The table below lists the electron affinity, band gap, ionisation energy and surface energy of 8 films that contain arsenic, all calculated with PBE in SIESTA.

<table>
<tr><th>crystal</th><th>crystal structure</th><th>film</th><th>electron affinity (eV)</th><th>band gap (eV)</th><th>ionisation energy (eV)</th><th>surface energy (J/m²)</th></tr>
<tr><td>GaIn3As4(11-20)</td><td>R3m</td><td>4.3 Å</td><td>3.5</td><td>1.7</td><td>5.12</td><td>0.375</td></tr>
<tr><td>Ga2In3As2P3(010)</td><td>Cm</td><td>8.3 Å</td><td>3.7</td><td>1.3</td><td>5.04</td><td>0.536</td></tr>
<tr><td>AlIn2SbAs2(11-20)</td><td>P3m1</td><td>8.7 Å</td><td>3.7</td><td>1.1</td><td>4.81</td><td>0.395</td></tr>
<tr><td>Ga3AsP2(010)</td><td>Imm2</td><td>11.8 Å</td><td>3.9</td><td>1.0</td><td>4.97</td><td>0.776</td></tr>
<tr><td>GaAs(110)</td><td>zinc blende</td><td>16.3 Å</td><td>4.0</td><td>0.8</td><td>4.80</td><td>0.606</td></tr>
<tr><td>NiAs2O6(11-20)</td><td>P-31m</td><td>4.9 Å</td><td>6.1</td><td>0.7</td><td>6.82</td><td>0.972</td></tr>
<tr><td>In3AsPN(11-20)</td><td>P3m1</td><td>8.1 Å</td><td>4.3</td><td>0.6</td><td>4.90</td><td>0.385</td></tr>
<tr><td>AlGaAsN(11-20)</td><td>P3m1</td><td>5.4 Å</td><td>4.6</td><td>0.5</td><td>5.06</td><td>0.419</td></tr>
</table>

Of all the crystals here, GaIn3As4(11-20) has the largest band gap (1.7 eV), while AlGaAsN(11-20) has the smallest (0.5 eV). On the whole, the electron affinity falls as the band gap rises: where the band gap is larger, the electron affinity is usually smaller. Not every pair follows the trend. Compare NiAs2O6(11-20) and In3AsPN(11-20): the band gap is 0.7 eV for NiAs2O6(11-20) and 0.6 eV for In3AsPN(11-20), while the electron affinity is 6.1 eV and 4.3 eV, so here the electron affinity is larger for the crystal whose band gap is larger. Grouping the crystals gives the following means for the band gap: 1.2 eV for the 4 that contain indium, and 0.8 eV for the remainder.